# Mean nearest-neighbour distance, Young's modulus and density for a set of crystals that contain chlorine

Here we collect calculated values of the mean nearest-neighbour distance, Young's modulus and density for 8 crystals that contain chlorine. Every value comes from SevenNet-0+D3(BJ) calculations run in SevenNet 0.13.0.

| crystal | mean nearest-neighbour distance (Å) | Young's modulus (GPa) | density (g/cm³) |
|---|---|---|---|
| CaMgCd2Cl8 (P2/m) | 2.6095 | 27 | 3.178 |
| Rb2K3Cl5 (C2/m) | 3.2719 | 26 | 2.741 |
| NbSbN2Cl2 (R3m) | 2.3232 | 26 | 4.853 |
| In2BrClO2 (Pmm2) | 2.3079 | 42 | 4.978 |
| BeCl2 (Ibam) | 2.0244 | 16 | 2.009 |
| Bi4BrCl3O4 (Amm2) | 2.5766 | 64 | 7.860 |
| CaCdCl4 (C2/m) | 2.6761 | 27 | 3.139 |
| HfSnCl8 (P2) | 2.3952 | 20 | 3.636 |

The density and the Young's modulus tend to rise together: a higher density mostly goes with a higher Young's modulus. The trend does not hold for NbSbN2Cl2 and CaMgCd2Cl8. Although the density of NbSbN2Cl2 is higher (4.853 g/cm³ against 3.178 g/cm³), its Young's modulus of 26 GPa is lower than the 27 GPa of CaMgCd2Cl8.